### Elastic constant C12 and lattice parameter a of crystals of space group I-42m, computed values

The table below lists the elastic constant C12 and lattice parameter a of 12 crystals of space group I-42m, all calculated with PBE in the unnamed code.

```
crystal,C12 (GPa),a (Å)
MgBe3O4,128.64,4.07
Be3CdO4,128.25,4.25
Na3BiO4,35.13,5.24
ZnBe3O4,136.79,4.06
GaCd2CuS4,50.89,5.61
NiPb3P4,43.09,5.93
CdAg2GeSe4,40.74,5.97
Li2CdGeSe4,32.33,5.87
Be3CoO4,141.42,4.05
Zr2GeSnO8,150.75,5.05
Be3HgO4,132.56,4.28
CaBe3O4,118.40,4.41
```

In general, a larger lattice parameter a goes along with a lower elastic constant C12 in this set. This is not without exceptions. Zr2GeSnO8, whose lattice parameter a of 5.05 Å is larger than that of MgBe3O4 (4.07 Å), has an elastic constant C12 of 150.75 GPa, which is higher than the 128.64 GPa of MgBe3O4. At one end of the range stands Zr2GeSnO8, whose elastic constant C12 of 150.75 GPa is the highest in the table, and at the other end Li2CdGeSe4, with 32.33 GPa. A mean elastic constant C12 of 121.49 GPa is found for the 8 crystals that contain oxygen, against 41.76 GPa for all other entries.